# Overview of crystals of space group Pmm2 with calculated minimum optical phonon frequency and Young's modulus

The values in this table come from PET-OMat-S calculations in UPET and cover the minimum optical phonon frequency and Young's modulus of 16 crystals of space group Pmm2.

```
crystal       min. optical phonon at Γ (cm⁻¹)  Young's modulus (GPa)
In2Au2SbAs2P                             27.5                  16.85
TiGa2InSb4                               26.3                  28.43
CaMgAsCl                                 64.7                  56.64
Ga2In2Sb3As                              36.9                  57.43
BaTiTe2H2                                62.6                  79.82
NiPd2Pt                                  82.2                 149.66
TiWGe2                                  123.2                 158.63
TaNb3Bi2As2                              47.1                 162.90
Hf2PdPtSiGe                              96.1                 164.07
IrMoSiGe                                 40.0                 164.11
Nb3AlPtMo3                              103.7                 203.66
Fe2Ni3Pd2Ir                             111.6                 206.26
Fe2Ni3Pd2Ru                             119.8                 209.59
ZrNb2MoO8                                83.0                 276.89
Ni3Ru5                                   95.5                 310.30
HfTaNb2N4                               133.3                 413.52
```

The minimum optical phonon frequency ranges from 26.3 cm⁻¹ for TiGa2InSb4 to 133.3 cm⁻¹ for HfTaNb2N4. Crystals with a higher Young's modulus mostly have a higher minimum optical phonon frequency as well.

ZrNb2MoO8 departs from this tendency: its Young's modulus is higher than that of TiWGe2 (276.89 GPa against 158.63 GPa), yet its minimum optical phonon frequency is lower (83.0 cm⁻¹ against 123.2 cm⁻¹). Another exception involves IrMoSiGe and NiPd2Pt. The Young's modulus of IrMoSiGe is higher than that of NiPd2Pt, at 164.11 GPa versus 149.66 GPa, but its minimum optical phonon frequency of 40.0 cm⁻¹ is lower than the 82.2 cm⁻¹ of NiPd2Pt. Averaged over the 3 crystals that contain indium, the minimum optical phonon frequency is 30.2 cm⁻¹, compared with 89.4 cm⁻¹ for the rest.